Calculations with WC in GPAW gave volumes per atom for 12 crystals of space group P4/mmm that contain nitrogen, as tabulated below. The mean atomic mass needs no calculation. It is fixed by the formula.

```
crystal    mean atomic mass (u)  volume per atom (Å³)
ScGaN2                       36                  10.5
Ca2MgAsN                     39                  18.9
SrCa2PN                      43                  22.1
Ca2MgSbN                     48                  20.3
SrCa2AsN                     51                  22.6
ZrInN2                       59                  12.4
HfSiN2                       59                  11.0
SrCa2SbN                     61                  24.0
CsZn4AsN2                    62                  17.1
LaYN2                        64                  16.3
ZrHfN2                       74                  11.6
CsCd4AsN2                    86                  21.8
```

In this table, volume per atom and mean atomic mass show no clear relation. SrCa2PN and CsCd4AsN2 have nearly the same volume per atom, 22.1 Å³ and 21.8 Å³, but clearly different mean atomic mass: 43 u against 86 u. Volume per atom increases steadily down the group: SrCa2PN 22.1 Å³, SrCa2AsN 22.6 Å³, SrCa2SbN 24.0 Å³. SrCa2SbN has the largest volume per atom, 24.0 Å³, and ScGaN2 the smallest, 10.5 Å³.

Whether each of these crystals can actually be made is not settled by calculations of this kind. Some of them exist only on paper.